Here are 14 films that contain boron with their electron affinity, surface energy and band gap. Every value comes from a PBE calculation in Quantum ESPRESSO.

```
crystal             crystal structure    film  electron affinity (eV)  surface energy (J/m²)  band gap (eV)
LiBO2(110)                      I-42d   7.4 Å                    1.05                   0.72          5.440
LiGeBO4(100)                      I-4   6.8 Å                    3.76                   1.40          3.364
AlBN2(010)                         Cm   8.2 Å                    2.73                   1.32          2.035
AlGaB2N4(11-20)                  P3m1   4.3 Å                    3.41                   1.13          1.562
Al2GaB3P3N3(10-10)               P31m   4.8 Å                    3.94                   1.34          1.478
Ga3B2SbAs4(11-20)                 R3m   3.9 Å                    3.96                   0.20          1.301
B4PN3(010)                         Cm   6.8 Å                    4.47                   0.97          1.211
B2PN(11-20)                      P3m1   7.2 Å                    3.90                  −0.06          1.034
GaBPN(11-20)                      R3m   9.6 Å                    4.16                   1.20          0.937
CaPbB4C4(100)                    I422   5.4 Å                    3.85                   1.91          0.770
LiBC5(010)                       Amm2   7.6 Å                    4.64                   3.16          0.633
InBP2(11-20)                     P3m1   7.3 Å                    4.24                   0.01          0.598
BAs(110)                  zinc blende  20.4 Å                    4.74                   1.46          0.329
B3SbP2(11-20)                    P3m1   8.5 Å                    4.77                   1.19          0.173
```

- Looking at electron affinity, the range runs from 1.05 eV for LiBO2(110) up to 4.77 eV for B3SbP2(11-20).
- As the band gap goes up, the electron affinity mostly goes down.
- The trend fails for Ga3B2SbAs4(11-20) and CaPbB4C4(100). Ga3B2SbAs4(11-20) leads in band gap, 1.301 eV to 0.770 eV, and yet its electron affinity of 3.96 eV is larger than the 3.85 eV of CaPbB4C4(100).
- Split the table: the 3 crystals that contain lithium average 3.15 eV in electron affinity, the remaining ones 4.02 eV.